### Work function and mean nearest-neighbour distance of films with (100) faces that contain nitrogen

Each row of the table is one of 16 films with (100) faces that contain nitrogen, and the columns give the work function and mean nearest-neighbour distance. All values come from calculations with PBE, run in VASP 6.6.1.

| crystal | crystal structure | film | work function (eV) | mean nearest-neighbour distance (Å) |
|---|---|---|---|---|
| YSc2Al2N5(100) | C2/m | 4.6 Å | 4.93 | 1.915 |
| Ti2Mo2CN(100) | Imm2 | 8.4 Å | 3.73 | 2.020 |
| Ga3AsN2(100) | I-4m2 | 7.0 Å | 4.02 | 2.021 |
| HfTiN(100) | Pmn2_1 | 4.7 Å | 3.48 | 2.026 |
| ZrTiN(100) | Pmn2_1 | 6.4 Å | 3.07 | 2.045 |
| TaRuN(100) | P4/nmm | 4.5 Å | 4.33 | 2.053 |
| TiMo3CN(100) | Imm2 | 6.4 Å | 4.00 | 2.056 |
| TiVW2N2(100) | Imm2 | 8.4 Å | 3.84 | 2.058 |
| YSc5N6(100) | C2/m | 4.9 Å | 3.12 | 2.079 |
| WMo3N2(100) | Imm2 | 6.3 Å | 3.95 | 2.081 |
| Sc3In2N5(100) | C2/m | 4.7 Å | 4.97 | 2.143 |
| Al3As2N(100) | I-4m2 | 5.6 Å | 4.54 | 2.168 |
| YSc2In2N5(100) | C2/m | 9.5 Å | 5.02 | 2.198 |
| AlGa2As2N(100) | I-4m2 | 5.7 Å | 4.71 | 2.216 |
| Zr4Hf2C3N3(100) | C2/m | 4.9 Å | 3.29 | 2.236 |
| YInN2(100) | P4/nmm | 8.6 Å | 3.80 | 2.286 |

Comparing the work function with the mean nearest-neighbour distance across the table, no clear pattern appears. The 3 crystals that contain aluminium have a mean work function of 4.73 eV, and the others one of 3.89 eV. The largest work function in the table belongs to YSc2In2N5(100), at 5.02 eV. The smallest belongs to ZrTiN(100), at 3.07 eV.